**Calculated gap between filled and empty levels and outward shift of the neighbours of point defects in crystals that contain selenium**

The table below lists the gap between filled and empty levels and outward shift of the neighbours of 13 point defects in crystals that contain selenium, which we calculate with rev-vdW-DF2 in VASP 6.6.1.

<table>
<tr><th>crystal</th><th>crystal structure</th><th>defect</th><th>gap between filled and empty levels (eV)</th><th>mean outward shift of neighbours (Å)</th></tr>
<tr><td>W2Se3S</td><td>P3m1</td><td>S-on-Se antisite (site 2 of 3), cell of 24 atoms</td><td>0.906</td><td>0.0</td></tr>
<tr><td>ZrSnSeS3</td><td>P3m1</td><td>S vacancy (site 2 of 3), cell of 23 atoms</td><td>0.460</td><td>0.0</td></tr>
<tr><td>Mo2Te3Se</td><td>P-3m1</td><td>Se-on-Te antisite (site 1 of 3), cell of 36 atoms</td><td>0.299</td><td>-0.1</td></tr>
<tr><td>SnSeS</td><td>P3m1</td><td>S-on-Sn antisite (next to 6 Se), cell of 24 atoms</td><td>0.287</td><td>-0.1</td></tr>
<tr><td>WMo3Se8</td><td>Pmm2</td><td>Se vacancy (site 2 of 4), cell of 23 atoms</td><td>0.270</td><td>0.0</td></tr>
<tr><td>W2Mo2Te5Se3</td><td>P3m1</td><td>Se vacancy (site 2 of 3), cell of 35 atoms</td><td>0.207</td><td>0.0</td></tr>
<tr><td>Mo4TeSe5S2</td><td>P3m1</td><td>S-on-Se antisite (site 2 of 5), cell of 36 atoms</td><td>0.125</td><td>0.0</td></tr>
<tr><td>W3Se2S4</td><td>Cm</td><td>W-on-Se antisite (site 2 of 2), cell of 27 atoms</td><td>0.110</td><td>0.0</td></tr>
<tr><td>Sb6Te7Se2</td><td>C2/m</td><td>Sb vacancy (site 2 of 2), cell of 29 atoms</td><td>0.000</td><td>0.0</td></tr>
<tr><td>W2TeSe3</td><td>P3m1</td><td>Se-on-W antisite (next to 3 Se and 3 Te), cell of 24 atoms</td><td>0.000</td><td>0.2</td></tr>
<tr><td>Mo2TeSe2S</td><td>P3m1</td><td>Mo-on-Se antisite (site 1 of 2), cell of 24 atoms</td><td>0.000</td><td>-0.1</td></tr>
<tr><td>WTeSe</td><td>P-6m2</td><td>W-on-Se antisite, cell of 24 atoms</td><td>0.000</td><td>-0.2</td></tr>
<tr><td>Mo2TeSe3</td><td>P3m1</td><td>Mo-on-Se antisite (site 1 of 3), cell of 24 atoms</td><td>0.000</td><td>-0.1</td></tr>
</table>

The mean gap between filled and empty levels is 0.079 eV among the 8 crystals that contain tellurium and 0.407 eV among the others. The table shows no clear relation between the outward shift of the neighbours and the gap between filled and empty levels.